## Comparing density and formation energy in crystals of two elements

The table below collects the density and formation energy for 14 crystals of two elements, computed with SevenNet-0 in SevenNet. Unlike the other columns, the mean atomic mass follows from the formula alone.

```
crystal     structure  density (g/cm³)  formation energy (eV/atom)  mean atomic mass (u)
CaO         rock salt             3.29                       -2.99                 28.04
MgS            P6_3mc             2.02                       -1.41                 28.18
HfC         rock salt            12.58                       -1.00                 95.25
NbP            I4_1md             6.35                       -0.96                 61.94
Nb3N5            Cmcm             5.45                       -0.82                 43.59
TiPd        CsCl type             7.96                       -0.53                 77.14
Pd3Ge          I4/mcm            10.56                       -0.43                 97.97
GdMg2     cubic Laves             4.31                       -0.10                 68.62
Zr3Tl           Pm-3n             8.62                       -0.07                119.51
RuRe3            Imm2            18.54                       -0.07                164.93
In2Cd    antifluorite             6.66                        0.00                114.02
Nb7Cu6           R-3m             8.69                        0.01                 79.36
Rh3Ru7          P-6m2            11.96                        0.05                101.62
Al4Cd            R-3m             4.08                        0.05                 44.07
```

There's a trend here: go to a higher mean atomic mass and the density tends to be higher too. Not every pair fits. With 119.51 u, Zr3Tl has a higher mean atomic mass than HfC (95.25 u), and still its density of 8.62 g/cm³ is lower than that of HfC, 12.58 g/cm³. Look at the volumes per atom, 23.0 Å³ for Zr3Tl and 12.6 Å³ for HfC. Density is mean atomic mass over that volume, so the extra room in Zr3Tl outweighs its heavier atoms and makes it the less dense crystal.